### Calculated band gap, volume per atom and density for crystals of space group I-4m2 that contain phosphorus

This record gives calculated band gap, volume per atom and density for 9 crystals of space group I-4m2 that contain phosphorus. The calculations were run in VASP with r2SCAN+rVV10. The mean atomic mass was not a result of the calculations. It followed from the chemical formula.

```
crystal  band gap (eV)  mean atomic mass (u)  volume per atom (Å³)  density (g/cm³)
Al3As2P          1.738                    44                21.916            3.305
Ga3AsP2          1.673                    58                20.862            4.590
Ga3As2P          1.415                    65                21.687            4.977
AlB2PN2          1.383                    18                 9.323            3.194
GaB2PN2          1.160                    25                 9.600            4.334
Ga3SbP2          0.797                    65                22.656            4.799
In3As2P          0.406                    88                27.260            5.333
InB2PN2          0.255                    33                10.750            5.031
AlGaPN           0.000                    35                12.840            4.581
```

- The volume per atom was largest for In3As2P (27.260 Å³) and smallest for AlB2PN2 (9.323 Å³).
- Crystals with a larger volume per atom generally had a higher mean atomic mass as well.
- Against the tendency, Al3As2P shows a larger volume per atom than Ga3AsP2 (21.916 Å³ vs. 20.862 Å³), while its mean atomic mass is lower (44 u vs. 58 u).
- The mean volume per atom was 10.628 Å³ among the 4 crystals that contain nitrogen and 22.876 Å³ among the rest.
- The volume per atom increased at every step down the group: AlB2PN2 9.323 Å³, GaB2PN2 9.600 Å³, InB2PN2 10.750 Å³.